Films that contain barium and their minimum direct gap, electron affinity and ionisation energy

Using CP2K at the optB88-vdW level, we obtain the minimum direct gap, electron affinity and ionisation energy for 8 films that contain barium. The table below summarizes them. All structures enter these calculations after a prior relaxation with PBEsol.

| crystal | crystal structure | film | minimum direct gap (eV) | electron affinity (eV) | ionisation energy (eV) |
|---|---|---|---|---|---|
| BaCaF4(11-20) | R-3m | 6.2 Å | 5.32 | 1.153 | 6.5 |
| BaCl2(001) | – | 9 Å, Cl at the surface | 5.18 | 1.939 | 7.1 |
| Ba2BrCl3(001) | – | 9 Å, Br at the surface | 4.96 | 2.091 | 7.0 |
| Ba2Cl3F(001) | – | 9 Å, F at the surface | 4.71 | 1.642 | 6.3 |
| Ba2ICl3(001) | – | 9 Å, I at the surface | 4.26 | 2.363 | 6.6 |
| BaH2(010) | Pnma | 10.3 Å | 2.58 | 1.308 | 3.9 |
| BaSrS2(110) | – | 8 Å, Ba at the surface | 1.94 | 1.864 | 3.8 |
| BaZn2P2(101) | I4/mmm | 11.4 Å | 0.48 | 4.360 | 4.8 |

The minimum direct gap spans a range from 0.48 eV for BaZn2P2(101) to 5.32 eV for BaCaF4(11-20). Crystals with a higher ionisation energy mostly have a larger minimum direct gap as well.

Ba2BrCl3(001) and BaCaF4(11-20) depart from the trend. With an ionisation energy of 7.0 eV, Ba2BrCl3(001) exceeds BaCaF4(11-20) (6.5 eV), yet the minimum direct gap of Ba2BrCl3(001), 4.96 eV, is smaller than that of BaCaF4(11-20), 5.32 eV. A mean minimum direct gap of 4.78 eV characterizes the 4 crystals that contain chlorine, compared with 2.58 eV for the others.